**Table of maximum shift of a host atom, outward shift of the neighbours and defect formation energy for point defects in crystals that contain germanium**

Below are 9 point defects in crystals that contain germanium with their maximum shift of a host atom, outward shift of the neighbours and defect formation energy. The values come from PET-OMAD-S calculations run in UPET.

| crystal | crystal structure | defect | max. shift of a host atom (Å) | mean outward shift of neighbours (Å) | defect formation energy (eV) |
|---|---|---|---|---|---|
| GeSn | zinc blende | Sn vacancy, cell of 31 atoms | 0.636 | -0.64 | 2.30 |
| SiGe3 | C2/m | Ge vacancy (next to 3 Ge and 1 Si), cell of 31 atoms | 0.574 | -0.45 | 2.47 |
| Si3GeSn2 | Cm | Sn vacancy (site 3 of 4), cell of 23 atoms | 0.809 | -0.41 | 1.99 |
| W5Ge3 | P6_3/mcm | Ge vacancy, cell of 31 atoms | 0.267 | -0.11 | 1.54 |
| Sc5Ta5Ge6 | Pm | Ta vacancy (site 1 of 4), cell of 31 atoms | 0.162 | -0.08 | 1.81 |
| Si2Ge3Sn | P3m1 | Si-on-Ge antisite (next to 3 Si and 1 Sn), cell of 24 atoms | 0.049 | -0.03 | 0.11 |
| W2Ge3 | I4/mmm | Ge vacancy (14-fold site), cell of 24 atoms | 0.232 | -0.01 | 1.88 |
| SiGe3Sn2N8 | Cm | N vacancy (site 5 of 6), cell of 27 atoms | 0.351 | 0.01 | 1.62 |
| W3Si4Ge2 | Fmm2 | Ge-on-Si antisite (next to 5 Si and 5 W), cell of 27 atoms | 0.030 | 0.02 | 0.64 |

At one end of the maximum shift of a host atom column stands the Sn vacancy in Si3GeSn2 with 0.809 Å. At the other end stands the Ge-on-Si antisite in W3Si4Ge2 with 0.030 Å. There is a broad trend in the table. A higher defect formation energy tends to go with a larger maximum shift of a host atom, though not in every case. Not every crystal fits. The Ge vacancy in SiGe3 has the higher defect formation energy (2.47 eV, against 1.99 eV for the Sn vacancy in Si3GeSn2) but the smaller maximum shift of a host atom (0.574 Å, against 0.809 Å).